## Results for crystals that contain cobalt: Fermi velocity and maximum atomic spin moment

I've put the Fermi velocity and maximum atomic spin moment of 9 crystals that contain cobalt into the table below. The figures come from LDA calculations run in GPAW. Just to be clear, the mean atomic masses are not computed results but are simply derived from the formulae.

```
crystal	mean atomic mass (u)	mean Fermi velocity (×10⁵ m/s)	max. spin moment of an atom (μB)
Co2NiCu (Cm)	60.03	2.2	1.5
FeCoNi (Imm2)	57.82	2.2	2.2
CoSn (CsCl type)	88.82	2.5	0.4
Fe3Co (Cmmm)	56.62	2.8	2.2
CoCu (NiAs type)	61.24	3.1	1.4
Co3Pd (Pmm2)	70.80	3.2	1.7
Fe3Co (R-3m)	56.62	3.4	2.2
Co2Pd (CdI2 type)	74.76	3.8	1.7
In2CoNi (P4/mmm)	86.82	4.2	0.5
```

Averaged over the 3 crystals that contain iron, the maximum atomic spin moment is 2.2 μB. For the others it is 1.2 μB. There is a general tendency for the mean atomic mass to be lower where the maximum atomic spin moment is larger. Take Co2Pd and CoCu, which do not fit: the maximum atomic spin moment of Co2Pd is larger (1.7 μB, against 1.4 μB for CoCu), whilst its mean atomic mass is higher (74.76 u, against 61.24 u).